# Band gap, electron affinity and ionisation energy of films that contain oxygen, calculated values

Listed in this table are 16 films that contain oxygen, together with their band gap, electron affinity and ionisation energy. All values were calculated with r2SCAN+rVV10 using the unnamed plane-wave code.

```
crystal,crystal structure,film,band gap (eV),electron affinity (eV),ionisation energy (eV)
NaCoO2(11-20),R-3m,5.8 Å,0.54,3.1,3.685
PbO2(010),Pbcn,8.9 Å,0.60,7.1,7.662
NaBiO3(11-20),R-3,11.2 Å,1.32,5.9,7.267
Nb2O5(010),Pmmn,12.9 Å,1.72,4.4,6.085
MgNiO3(0001),R-3,9.0 Å,1.75,6.3,8.096
BiVO4(100),P4/nbm,11.2 Å,2.00,5.3,7.317
TiO2(110),rutile,16.2 Å,2.02,5.6,7.625
InGaZnO4(11-20),R3m,6.7 Å,2.10,4.4,6.535
Ca2SnO4(100),Pbam,14.3 Å,2.11,3.7,5.821
InHO2(100),Pmn2_1,13.3 Å,2.24,4.4,6.674
ScAl2InO6(010),P2_1/c,10.3 Å,2.64,3.6,6.286
CaSnO3(11-20),R-3,8.3 Å,2.67,3.9,6.535
MoPbO4(001),I4_1/a,15.4 Å,2.80,4.4,7.184
Ba2YNbO6(110),Fm-3m,12.0 Å,2.84,2.6,5.435
ScInO3(0001),R-3,14.2 Å,3.49,2.9,6.417
HfO2(010),Pnma,9.9 Å,4.26,3.2,7.441
```

The electron affinity generally increases with the ionisation energy. Where the ionisation energy is higher, the electron affinity is for the most part larger too. The tendency does not hold for HfO2(010) and Nb2O5(010). With an ionisation energy of 7.441 eV, HfO2(010) lies above Nb2O5(010) at 6.085 eV, yet the electron affinity of HfO2(010) is smaller, with 3.2 eV against 4.4 eV. The ionisation energy ranges from 3.685 eV for NaCoO2(11-20) to 8.096 eV for MgNiO3(0001).